## Distance to the site's neighbours and maximum gap near the Fermi level of point defects in crystals that contain tantalum

Listed here are 11 point defects in crystals that contain tantalum and their distance to the site's neighbours and maximum gap near the Fermi level, each value calculated by VASP with r2SCAN.

```
crystal    crystal structure                      defect  mean distance to neighbours (Å)  max. gap near the Fermi level (eV)
Ba2TaGaO6              Fm-3m  Na-doped, cell of 40 atoms                           2.8451                               4.487
LuYTa2O8                  C2                     6.25% F                           2.0974                               3.666
ScTaO4                 I-4m2                        5% F                           2.2391                               3.473
Ta2O5                   Pbam  Zr-doped, cell of 28 atoms                           2.0341                               3.338
TaAlO4                I4_1md  Zr-doped, cell of 36 atoms                           2.0757                               3.209
ScTaPb2O6               Pmm2                    8.33% Cl                           2.7372                               2.972
KTaO3       cubic perovskite   F-doped, cell of 35 atoms                           2.2078                               2.683
TaCu3S4                P-43m                      25% As                           2.4479                               1.791
LiTaO3                   R3c  Se-doped, cell of 40 atoms                           2.5224                               1.340
LiTaS2              P6_3/mmc  Mg-doped, cell of 32 atoms                           2.5489                               0.661
Ta2NbVO10                 Pm                        5% N                           2.0188                               0.483
```

Here distance to the site's neighbours says little about maximum gap near the Fermi level. With distance to the site's neighbours at 2.0341 Å for Zr-doped Ta2O5 and 2.0188 Å for Ta2NbVO10 with 5% N, maximum gap near the Fermi level still separates them: 3.338 eV and 0.483 eV. Distance to the site's neighbours is largest for Na-doped Ba2TaGaO6 (2.8451 Å) and smallest for Ta2NbVO10 with 5% N (2.0188 Å).